The band gap and surface energy listed here for 20 films that contain arsenic are calculated values (r2SCAN, VASP).

| crystal | crystal structure | film | band gap (eV) | surface energy (J/m²) |
|---|---|---|---|---|
| TaSiAs(100) | P4/nmm | 5.2 Å | 0.000 | 2.1 |
| TaAsP(010) | C2/m | 8.3 Å | 0.000 | 1.9 |
| B3SbAs2(010) | Imm2 | 20.9 Å | 0.156 | 1.6 |
| GaNiPdAs(010) | Pmn2_1 | 16.9 Å | 0.000 | 1.4 |
| B3Sb2As(100) | Imm2 | 7.2 Å | 0.547 | 1.3 |
| LiRh2As(110) | Heusler | 6.2 Å | 0.000 | 1.1 |
| Al4AsP3(010) | Cm | 9.8 Å | 1.319 | 1.0 |
| Al2GaAs2P(010) | Imm2 | 5.9 Å | 0.785 | 0.9 |
| Al5As3P2(11-20) | R3m | 7.9 Å | 1.584 | 0.9 |
| Al4GaAs5(010) | Cm | 8.0 Å | 1.479 | 0.8 |
| GaInAsN(11-20) | P3m1 | 5.6 Å | 0.721 | 0.7 |
| PbSbAsO6(11-20) | P312 | 5.2 Å | 3.523 | 0.7 |
| SrAl2GaAs(11-20) | P3m1 | 6.4 Å | 0.000 | 0.7 |
| AlGa2As3(010) | Imm2 | 18.1 Å | 1.189 | 0.7 |
| Al4Sb3As(11-20) | R3m | 10.7 Å | 0.854 | 0.6 |
| KNa2AsO4(100) | I-42m | 14.3 Å | 3.898 | 0.6 |
| Al2In3As3P2(010) | Cm | 4.1 Å | 2.142 | 0.6 |
| Al3BiSbAs(11-20) | P3m1 | 8.6 Å | 0.996 | 0.5 |
| Ga3In2SbAs4(11-20) | R3m | 4.2 Å | 1.713 | 0.5 |
| Zn2CuAs2O8(001) | P-1 | 6.3 Å | 1.634 | 0.4 |

On the whole, the surface energy is lower for crystals whose band gap is larger. An exception: PbSbAsO6(11-20) has a larger band gap than Al3BiSbAs(11-20) (3.523 eV against 0.996 eV), yet its surface energy is higher (0.7 J/m² against 0.5 J/m²). Averaged over the 3 crystals that contain oxygen, the band gap is 3.018 eV, against 0.793 eV for the rest.